**Computed Fermi velocity and net spin moment per atom of crystals that contain nickel**

This table holds calculated Fermi velocity and net spin moment per atom for 9 crystals that contain nickel. The calculations used LAK and were run in VASP. For the structures, I used the result of a relaxation with PBEsol done before these runs. The mean atomic mass is fixed by the formula of each crystal, so it is not an output of the calculations.

| crystal | mean Fermi velocity (×10⁵ m/s) | net moment per atom (μB) | mean atomic mass (u) |
|---|---|---|---|
| Co2NiCu (P4/mmm) | 3.1 | 1.119 | 60.03 |
| FeNi (R-3m) | 4.1 | 1.756 | 57.27 |
| NiPd (R-3m) | 3.5 | 0.554 | 82.56 |
| Ni3Pt (Cmmm) | 4.4 | 0.697 | 92.79 |
| Fe3Ni (R-3m) | 5.0 | 2.243 | 56.56 |
| CoNi (R-3m) | 4.0 | 1.278 | 58.81 |
| NiCu (CsCl type) | 3.3 | 0.181 | 61.12 |
| Co2NiRu (P3m1) | 3.4 | 1.332 | 69.41 |
| FeNi3 (R-3m) | 4.0 | 1.253 | 57.98 |

The largest net spin moment per atom in the table belongs to Fe3Ni (2.243 μB), the smallest to NiCu (0.181 μB). The net spin moment per atom and the mean atomic mass tend to move in opposite directions in this set. An exception to this is Ni3Pt. Its net spin moment per atom (0.697 μB) is larger than that of NiCu (0.181 μB), yet its mean atomic mass (92.79 u) is higher than the 61.12 u of NiCu. I split the table into the 3 crystals that contain iron and the others. The mean net spin moment per atom is 1.751 μB in the first group and 0.860 μB in the second.